### A survey of maximum gap near the Fermi level and change in volume per atom in phosphorus-doped crystals that contain sulfur

Calculations with PBE in Quantum ESPRESSO 7.5 supplied the maximum gap near the Fermi level and change in volume per atom for the 13 phosphorus-doped crystals that contain sulfur listed here.

| crystal | crystal structure | defect | max. gap near the Fermi level (eV) | change in volume (%) |
|---|---|---|---|---|
| Al2CS | R3m | P-doped, −2% biaxial strain in the (0001) plane, cell of 28 atoms | 0.73 | 0.90 |
| Cd2TeS | P-4m2 | P-doped, cell of 32 atoms | 0.43 | -0.20 |
| CsHSO4 | P2_1/c | P-doped, cell of 28 atoms | 2.77 | 7.92 |
| Cd4Se3S | P-43m | P-doped, cell of 32 atoms | 0.50 | -0.09 |
| Zn2SeS | P-4m2 | P-doped, cell of 32 atoms | 1.37 | -0.12 |
| MgCd3S4 | P-43m | P-doped, cell of 32 atoms | 1.30 | 0.23 |
| PbS | I4/mmm | P-doped, −0.5% biaxial strain in the (001) plane, cell of 32 atoms | 0.27 | -0.30 |
| CdS | wurtzite | P-doped, +0.75% biaxial strain in the (0001) plane, cell of 36 atoms | 0.90 | 0.12 |
| LiScS2 | R-3m | P-doped, cell of 28 atoms | 1.28 | 0.14 |
| NaS | P6_3/mmc | P-doped, cell of 32 atoms | 0.57 | 0.64 |
| Pb2SeS | R-3m | P-doped, cell of 28 atoms | 0.34 | -0.64 |
| Cd2SeS | P3m1 | P-doped, cell of 36 atoms | 0.65 | 0.06 |
| Cd4SeS3 | P-43m | P-doped, cell of 32 atoms | 0.68 | -0.02 |

A larger maximum gap near the Fermi level usually goes along with a larger change in volume per atom, although the pattern is not strict. The tendency does not hold everywhere. For P-doped Zn2SeS, the maximum gap near the Fermi level is 1.37 eV, above the 0.57 eV of P-doped NaS, but the change in volume per atom of P-doped Zn2SeS, -0.12 %, is smaller than that of P-doped NaS, 0.64 %.